**Electron affinity, ionisation energy and band gap of single layers**

We calculated the electron affinity, ionisation energy and band gap of 11 single layers with vdW-DF2, using SIESTA 5.4.2. The results are listed below. All structures had been relaxed beforehand with PBE+D3(BJ).

| crystal | electron affinity (eV) | ionisation energy (eV) | band gap (eV) |
|---|---|---|---|
| ZrGeTe4 | 4.157 | 4.852 | 0.695 |
| P | 4.172 | 5.051 | 0.879 |
| BiSbTe3 | 4.236 | 5.239 | 1.003 |
| HfS3 | 5.050 | 6.228 | 1.178 |
| SiP2 | 3.996 | 5.532 | 1.536 |
| GaTe | 3.913 | 5.472 | 1.558 |
| MoSeS | 4.206 | 5.794 | 1.588 |
| InSe | 4.507 | 6.148 | 1.641 |
| In3Se2S | 4.519 | 6.225 | 1.706 |
| W4MoS10 | 4.237 | 6.116 | 1.879 |
| GaSe | 3.946 | 5.967 | 2.020 |

Of all entries, GaSe has the largest band gap (2.020 eV) and ZrGeTe4 the smallest band gap (0.695 eV). Crystals with a larger band gap mostly have a higher ionisation energy as well. The tendency does not hold for GaSe and HfS3. Although GaSe has a larger band gap (2.020 eV against 1.178 eV), its ionisation energy of 5.967 eV is lower than the 6.228 eV of HfS3.